### The band gaps of crystals of space group P-4m2 that contain phosphorus

Below are calculated values for 6 crystals of space group P-4m2 that contain phosphorus. The table gives the band gaps, computed with PBE in PySCF 2.15.1. Relaxation of the structures was done earlier, with PBEsol. The mean atomic mass comes from the formula, not from the calculations.

| crystal | mean atomic mass (u) | band gap (eV) |
|---|---|---|
| AlGa3P4 | 45 | 1.6 |
| AlInP2 | 51 | 1.7 |
| Ga2AsP | 61 | 1.1 |
| GaInP2 | 62 | 1.0 |
| AlIn3P4 | 62 | 1.1 |
| AlSb3P4 | 65 | 0.0 |

AlInP2 has the largest band gap in the table, 1.7 eV. AlSb3P4 has the smallest, 0.0 eV. The band gap and the mean atomic mass tend to move in opposite directions. A larger band gap usually comes with a lower mean atomic mass. An exception to the trend: AlInP2 has a larger band gap than AlGa3P4 (1.7 eV against 1.6 eV), but a higher mean atomic mass (51 u against 45 u). Calculated with PBE, band gaps tend to fall below measured values.